Calculated electron affinity, surface energy, minimum direct gap and ionisation energy of films with (0001) faces

For each of 13 films with (0001) faces the table gives electron affinity, surface energy, minimum direct gap and ionisation energy from PBE calculations run in VASP.

```
crystal         crystal structure    film  electron affinity (eV)  surface energy (J/m²)  minimum direct gap (eV)  ionisation energy (eV)
SiO2(0001)                 P3_121   9.2 Å                   4.768                  2.220                    3.631                     8.4
Sc2O3(0001)                  R-3c   9.4 Å                   3.882                  1.219                    4.203                     8.0
Ga2O3(0001)                  R-3c   9.1 Å                   4.232                  0.904                    2.658                     6.8
Al2O3(0001)                  R-3c   8.7 Å                   1.839                  1.548                    4.697                     6.5
AlGaO3(0001)                  R-3   4.5 Å                   3.203                  1.006                    2.643                     5.8
MgO(0001)                P6_3/mmc  12.7 Å                   2.196                  0.793                    3.382                     5.5
AlN(0001)                P6_3/mmc   6.3 Å                   2.231                  0.779                    3.792                     5.4
Rh2O3(0001)                  R-3c   9.4 Å                   4.568                  1.181                    0.437                     5.0
Ti3Se4(0001)               P6_3/m   5.3 Å                   4.349                  0.723                    0.188                     4.5
MgTiO3(0001)                  R-3   9.4 Å                   2.042                  1.776                    2.333                     4.3
CaMg2Sb2(0001)              P-3m1  22.7 Å                   2.837                  0.508                    1.579                     3.9
Li3Sb(0001)              P6_3/mmc   4.2 Å                   1.806                  0.384                    1.248                     3.1
Na3P(0001)               P6_3/mmc  13.3 Å                   2.203                  0.326                    0.459                     2.7
```

No crystal in the table exceeds Al2O3(0001) in minimum direct gap (4.697 eV), and none falls below Ti3Se4(0001) (0.188 eV). Sorting by ionisation energy roughly sorts by minimum direct gap as well, with larger minimum direct gaps mostly among crystals of higher ionisation energy.

The tendency fails for SiO2(0001) compared with Al2O3(0001). Its ionisation energy is higher (8.4 eV against 6.5 eV), but its minimum direct gap is smaller (3.631 eV against 4.697 eV). A further exception is Ga2O3(0001) compared with AlN(0001). The ionisation energy of Ga2O3(0001) (6.8 eV) is higher than that of AlN(0001) (5.4 eV), but its minimum direct gap (2.658 eV) is smaller than that of AlN(0001) (3.792 eV).